### Electron affinity, band gap and ionisation energy across films that contain hydrogen

For 14 films that contain hydrogen, electron affinity, band gap and ionisation energy were calculated with HSE06@PBE in GPAW 26.7.0 and are tabulated below. The underlying crystal structures were obtained by relaxation with r2SCAN.

```
crystal         crystal structure    film  electron affinity (eV)  band gap (eV)  ionisation energy (eV)
NaHO(010)                  P2_1/m   5.1 Å                    1.55            4.1                     5.6
LiHC2O2(010)                  P-1  14.1 Å                    2.76            4.5                     7.2
Li4HN(001)                 I4_1/a   7.4 Å                    1.32            1.9                     3.2
SrCaOsH6(110)               F-43m  10.4 Å                    1.70            3.1                     4.8
BaH2(100)                    Pnma   9.9 Å                    1.65            3.8                     5.4
SrGaSiH(11-20)               P3m1   6.3 Å                    3.72            0.4                     4.1
Li4PH(001)                 I4_1/a   6.0 Å                    1.56            2.3                     3.8
SrH2(001)                    Pnma  18.0 Å                    1.01            4.0                     5.0
CaH2(010)                    Pnma   8.9 Å                    0.87            4.2                     5.1
CdHClO(11-20)              P6_3mc   7.3 Å                    3.79            4.6                     8.4
LaHS(100)                  P4/nmm  16.3 Å                    2.73            1.4                     4.2
Na2PtH6(110)                Fm-3m   7.7 Å                    2.21            4.7                     6.9
AgHF2(11-20)                 R-3m   5.5 Å                    3.46            4.1                     7.5
PbHBrO(100)                  Pnma   7.3 Å                    3.37            3.9                     7.2
```

Crystals with a higher ionisation energy mostly have a larger band gap as well. An exception is PbHBrO(100): its ionisation energy is higher than that of CaH2(010) (7.2 eV against 5.1 eV), yet its band gap is smaller (3.9 eV against 4.2 eV). A mean band gap of 4.3 eV holds for the 4 crystals that contain oxygen, compared with 3.0 eV for the others. The band gap ranges from 0.4 eV for SrGaSiH(11-20) to 4.7 eV for Na2PtH6(110).